We calculated the elastic constant C12 and mean nearest-neighbour distance of 13 crystals that contain mercury with PET-MAD-S 1.6+D3(BJ), using UPET 0.3.1. The values are collected below.

```
crystal             C12 (GPa)  mean nearest-neighbour distance (Å)
HgS (zinc blende)        53.3                               2.5561
ZnHgS2 (P3m1)            50.9                               2.3787
Hg5Se2S3 (R3m)           47.5                               2.5859
Hg3SeS2 (R3)             47.3                               2.5704
Hg7Se3S4 (R3m)           46.9                               2.5869
AlAgHg2Te4 (I-42m)       41.3                               2.6935
Hg2TeS (P3m1)            39.2                               2.6213
Hg7Se2S5 (I-4m2)         37.3                               2.5757
Hg2SeS (P-4m2)           34.8                               2.5913
Hg3PbTe4 (P-43m)         33.7                               2.8824
Cd3Hg2Te5 (R3m)          33.6                               2.8209
Zn2BeHg2Te5 (R3m)        30.3                               2.6277
KHgSb (P6_3/mmc)         26.9                               3.0933
```

The elastic constant C12 and the mean nearest-neighbour distance tend to move in opposite directions: where the elastic constant C12 is higher, the mean nearest-neighbour distance is usually smaller. AlAgHg2Te4 goes against this tendency. Its elastic constant C12 is higher than that of Hg2SeS (41.3 GPa against 34.8 GPa), yet its mean nearest-neighbour distance is larger (2.6935 Å against 2.5913 Å). The elastic constant C12 is highest for HgS and lowest for KHgSb, with values of 53.3 GPa and 26.9 GPa.